This section reports the formation energy, bulk modulus, longitudinal speed of sound and Poisson's ratio of 12 crystals of space group P3m1. The values were computed at the MACE-MPA-0 level using MACE 0.3.16.

| crystal | formation energy (eV/atom) | bulk modulus (GPa) | longitudinal speed of sound (km/s) | Poisson's ratio |
|---|---|---|---|---|
| Hf2Nb3VN6 | −1.25 | 263.9 | 6.3 | 0.34 |
| TaVC | −0.56 | 247.7 | 6.0 | 0.32 |
| Co3Rh2Ru | 0.08 | 238.7 | 6.1 | 0.29 |
| NiRu2SiGe2 | −0.20 | 201.5 | 4.9 | 0.47 |
| Pd5Pt3Si4 | −0.60 | 151.0 | 4.5 | 0.34 |
| MgGePN | −0.46 | 101.3 | 6.7 | 0.32 |
| AuPd3SnBi | −0.30 | 94.6 | 3.0 | 0.45 |
| LuScAl2O6 | −3.28 | 80.3 | 5.3 | 0.26 |
| Zn5HgTeS5 | −0.63 | 59.0 | 4.1 | 0.35 |
| Ga3SbAsP | −0.27 | 58.8 | 4.5 | 0.28 |
| Cd6TeSe4S | −0.60 | 39.3 | 3.3 | 0.35 |
| LiInS2 | −0.86 | 34.3 | 4.1 | 0.31 |

The longitudinal speed of sound ranges from 3.0 km/s for AuPd3SnBi to 6.7 km/s for MgGePN. Crystals with a higher longitudinal speed of sound tend to have a higher bulk modulus as well. MgGePN and TaVC run against this tendency. MgGePN has the higher longitudinal speed of sound (6.7 km/s against 6.0 km/s), yet its bulk modulus is lower (101.3 GPa against 247.7 GPa). Among the 3 entries that contain sulfur, the mean longitudinal speed of sound is 3.8 km/s. Among the other entries, it is 5.3 km/s.

Whether each of these crystals can actually be made is not shown by such calculations. Some are known only on paper.